**Films with (11-20) faces: surface energy and mean nearest-neighbour distance**

Listed are 8 films with (11-20) faces. For each, surface energy and mean nearest-neighbour distance were calculated with PET-OMat-S+D3(BJ), using UPET 0.3.1.

| crystal | crystal structure | film | surface energy (J/m²) | mean nearest-neighbour distance (Å) |
|---|---|---|---|---|
| ZnCdTe2(11-20) | P3m1 | 9.0 Å | 0.33 | 2.68 |
| Ga3SbAs2(11-20) | P3m1 | 8.4 Å | 0.69 | 2.49 |
| CdSnSbP(11-20) | R3m | 8.7 Å | 0.61 | 2.58 |
| GaAlAs2(11-20) | P3m1 | 8.0 Å | 0.81 | 2.44 |
| Ga2In3As5(11-20) | R3m | 8.4 Å | 0.65 | 2.53 |
| CaBe2As2(11-20) | P-3m1 | 9.5 Å | 1.00 | 2.37 |
| In4SbAs3(11-20) | P3m1 | 8.9 Å | 0.54 | 2.66 |
| In2SbP(11-20) | P3m1 | 6.7 Å | 0.54 | 2.62 |

The largest mean nearest-neighbour distance in the table is that of ZnCdTe2(11-20) (2.68 Å), the smallest that of CaBe2As2(11-20) (2.37 Å). The data show a general tendency for mean nearest-neighbour distance to fall as surface energy rises.